Table of volume per atom, net spin moment per atom and Fermi velocity, crystals that contain cobalt

This memo covers 7 crystals that contain cobalt. For each, volume per atom, net spin moment per atom and Fermi velocity were calculated with PBE, using the unnamed plane-wave code.

| crystal | structure | volume per atom (Å³) | net moment per atom (μB) | mean Fermi velocity (×10⁵ m/s) |
|---|---|---|---|---|
| FeCoNi2 | F-43m | 11.2 | 1.4 | 2.2 |
| AlCoNi2 | R-3m | 11.7 | 0.6 | 2.9 |
| Co2RuSi | Heusler | 12.0 | 1.0 | 2.6 |
| Co2CuAg | P4mm | 13.0 | 0.8 | 3.7 |
| TiCo2Mo | Heusler | 13.5 | 0.9 | 3.1 |
| FeCoPd2 | P4/mmm | 13.6 | 1.4 | 3.3 |
| MnCo2Sb | Heusler | 13.6 | 1.5 | 5.5 |

Sorting by Fermi velocity roughly sorts by volume per atom too. A higher Fermi velocity mostly means a larger volume per atom. AlCoNi2 and Co2RuSi do not fit. With 2.9 ×10⁵ m/s against 2.6 ×10⁵ m/s, AlCoNi2 has the higher Fermi velocity. Its volume per atom, 11.7 Å³, is nonetheless smaller than that of Co2RuSi, 12.0 Å³.